The table below lists the mean nearest-neighbour distance and density of 10 crystals of two elements, as calculated with r2SCAN+rVV10 in the unnamed code. While the other values are calculated, the mean atomic mass is simply obtained from the chemical formula.

```
crystal  structure  mean nearest-neighbour distance (Å)  density (g/cm³)  mean atomic mass (u)
CO2           R-3c                                1.161              1.8                  14.7
CoCl2         R-3m                                2.428              3.5                  43.3
HfCl4         P2/c                                2.375              4.0                  64.1
MnBr2         R-3m                                2.679              4.5                  71.6
MnO           R-3m                                2.199              5.5                  35.5
PbI2     CdI2 type                                3.236              6.0                 153.7
In2Co         Fddd                                2.645              9.0                  96.2
HfFe3         R-3m                                2.515             10.4                  86.5
Hf2Cd       I4/mmm                                3.057             12.2                 156.5
HfAu3         R-3m                                2.836             17.7                 192.3
```

- As a broad tendency, the crystals with a higher mean atomic mass are also the ones with a higher density, though not in every case.
- One exception is HfCl4 compared with MnO. Although the mean atomic mass of HfCl4 is higher, at 64.1 u against 35.5 u, its density of 4.0 g/cm³ is lower than the 5.5 g/cm³ of MnO.
- With a volume per atom of 26.8 Å³ against 10.6 Å³, the atoms of HfCl4 take up more room than those of MnO. As density is the mean atomic mass divided by this volume, it is this difference that makes HfCl4 the less dense crystal despite its heavier atoms.
- The comparison of PbI2 with HfFe3 gives another exception. Although the mean atomic mass of PbI2 is higher at 153.7 u, against 86.5 u for HfFe3, its density of 6.0 g/cm³ is lower than the 10.4 g/cm³ found for HfFe3.
- That PbI2 is less dense than HfFe3 while having the heavier atoms is explained entirely by the space per atom. In PbI2 it is 42.3 Å³, in HfFe3 it is 13.9 Å³, and density is the mean atomic mass over the volume per atom.
- If the crystals that contain hafnium are taken separately, their 4 values of density average 11.1 g/cm³, whereas the others average 5.0 g/cm³.
- The highest density in this set belongs to HfAu3 (17.7 g/cm³), and the lowest density belongs to CO2 (1.8 g/cm³).